Computed band gap, density and volume per atom for crystals that contain gallium

The table holds 10 crystals that contain gallium. It lists their band gap, density and volume per atom. GPAW was used to compute these with WC. The column for mean atomic mass needs no calculation. It follows directly from the formula.

| crystal | structure | band gap (eV) | density (g/cm³) | mean atomic mass (u) | volume per atom (Å³) |
|---|---|---|---|---|---|
| GaIn2Sb3 | P3m1 | 0.000 | 5.7 | 111 | 32.362 |
| GaIn3Sb2As2 | Cm | 0.000 | 5.6 | 101 | 29.693 |
| GaIn2Sb2P | Imm2 | 0.000 | 5.4 | 96 | 29.306 |
| GaIn2AsP2 | Imm2 | 0.311 | 4.9 | 73 | 24.504 |
| Ga2CdSiAs4 | I-42m | 0.295 | 5.1 | 72 | 23.388 |
| AgGaS2 | I-42d | 0.813 | 4.7 | 60 | 21.241 |
| GaInN2 | P3m1 | 0.261 | 6.5 | 53 | 13.569 |
| Al2GaAs2P | P3m1 | 1.221 | 3.8 | 51 | 22.120 |
| Al4GaP5 | Imm2 | 1.463 | 2.7 | 33 | 20.513 |
| AlGaO3 | R3c | 3.682 | 5.2 | 29 | 9.268 |

The mean band gap is 2.122 eV for the 3 crystals that contain aluminium. It is 0.240 eV for the others. The mean atomic mass mostly falls as the band gap grows. A few crystals may break this pattern. Compare GaIn2AsP2 with GaInN2. The band gap is larger for GaIn2AsP2, at 0.311 eV against 0.261 eV. The mean atomic mass of GaIn2AsP2, 73 u, is nevertheless higher than that of GaInN2, 53 u.